We calculated the formation energy, maximum atomic spin moment and lattice parameter a of 7 crystals of space group Fm-3m that contain oxygen with PBE+U, using VASP, and collected the results in the table below.

```
crystal     formation energy (eV/atom)  max. spin moment of an atom (μB)  a (Å)
Mn2In6PtO8                      −1.635                               4.5  10.32
Mn6PtGe2O9                      −1.746                               4.6  10.09
Ba2NiSbO6                       −2.273                               1.8   8.25
Sr2ZrMnO6                       −3.118                               3.0   8.00
Sr2HfMnO6                       −3.159                               3.0   7.96
Ca2HfMnO6                       −3.099                               3.0   7.86
Sr2TiMnO6                       −3.033                               3.0   7.79
```

- The formation energy tended to rise with the lattice parameter a.
- The comparison of Sr2ZrMnO6 with Sr2TiMnO6 ran counter to this: a lattice parameter a of 8.00 Å against 7.79 Å came with a formation energy of −3.118 eV/atom against −3.033 eV/atom, so the formation energy of Sr2ZrMnO6 was lower.
- Of the crystals listed, Mn2In6PtO8 had the largest lattice parameter a (10.32 Å) and Sr2TiMnO6 the smallest (7.79 Å).